We report maximum shift of a host atom, gap between filled and empty levels and defect formation energy of 6 point defects in crystals that contain barium, all computed with r2SCAN using VASP.

\begin{tabular}{lrrrrr}
\hline
crystal & crystal structure & defect & max. shift of a host atom (Å) & gap between filled and empty levels (eV) & defect formation energy (eV) \\
\hline
BaPbO3 & Imma & H interstitial, cell of 31 atoms & 0.573 & 0.00 & -0.79 \\
BaSi2 & P4\_332 & Si interstitial, cell of 25 atoms & 1.259 & 0.13 & 2.55 \\
Ba2ZrSnO6 & P4/mmm & H interstitial, cell of 31 atoms & 0.165 & 0.00 & 2.97 \\
BaSr3F8 & Pm-3m & Ba interstitial, cell of 25 atoms & 0.317 & 0.47 & 4.68 \\
Ba3Sr5Ti8O24 & P4/mmm & Sr vacancy (site 4 of 4), cell of 39 atoms & 0.084 & 0.00 & 9.73 \\
BaCaTi2O6 & Amm2 & Ti vacancy, cell of 29 atoms & 1.427 & 2.01 & 12.81 \\
\hline
\end{tabular}

A larger gap between filled and empty levels tends to go with a larger maximum shift of a host atom. Compared with the H interstitial in BaPbO3, the Ba interstitial in BaSr3F8 has a larger gap between filled and empty levels, 0.47 eV against 0.00 eV, but a smaller maximum shift of a host atom, 0.317 Å against 0.573 Å.